# Point defects in crystals that contain platinum, calculated density of states near the Fermi level and defect formation energy

Density of states near the Fermi level and defect formation energy were calculated for 17 point defects in crystals that contain platinum with PBE in SIESTA 5.4.2 and are collected below.

```
crystal     crystal structure                                                 defect  DOS within 0.4 eV of the Fermi level (states/eV per atom)  defect formation energy (eV)
AlCuPt2                P4/mmm                    Al-on-Cu antisite, cell of 32 atoms                                                       0.21                         -1.43
LiIn2Pt               Heusler                    Pt-on-In antisite, cell of 32 atoms                                                       0.29                         -0.08
PtSn                NiAs type                       O interstitial, cell of 33 atoms                                                       0.38                         -0.07
CuPt3              Cu3Au type                    Cu-on-Pt antisite, cell of 32 atoms                                                       0.88                          0.61
Hg4Pt                   Im-3m                           Hg vacancy, cell of 24 atoms                                                       0.21                          1.01
NiPtSi                   P3m1            Ni vacancy (13-fold site), cell of 23 atoms                                                       0.37                          1.05
CuPt7                   Fm-3m  Pt vacancy (next to 2 Cu and 10 Pt), cell of 31 atoms                                                       1.20                          1.61
Pt3Bi2S2                I2_13                           Bi vacancy, cell of 27 atoms                                                       0.28                          1.68
LiPt                CsCl type                       N interstitial, cell of 33 atoms                                                       0.38                          1.75
Fe6NiPt                P4/mmm  Fe vacancy (next to 10 Fe and 4 Pt), cell of 31 atoms                                                       0.90                          1.86
Al2PtIr                P4/mmm                           Al vacancy, cell of 31 atoms                                                       0.23                          1.98
TaPt4MoSi6                 Pm      Mo-on-Pt antisite (site 2 of 4), cell of 24 atoms                                                       0.40                          2.06
PtTe                     R-3m                           Te vacancy, cell of 27 atoms                                                       0.51                          2.13
CuPt                     R-3m                           Pt vacancy, cell of 31 atoms                                                       0.55                          2.17
NiPt3Si4                 I4mm             Pt vacancy (6-fold site), cell of 31 atoms                                                       0.27                          2.21
InPt5P                 P4/mmm                     In-on-P antisite, cell of 28 atoms                                                       0.28                          2.21
PtSb                NiAs type                       B interstitial, cell of 33 atoms                                                       0.46                          2.34
```

Defect formation energy versus density of states near the Fermi level: no discernible pattern.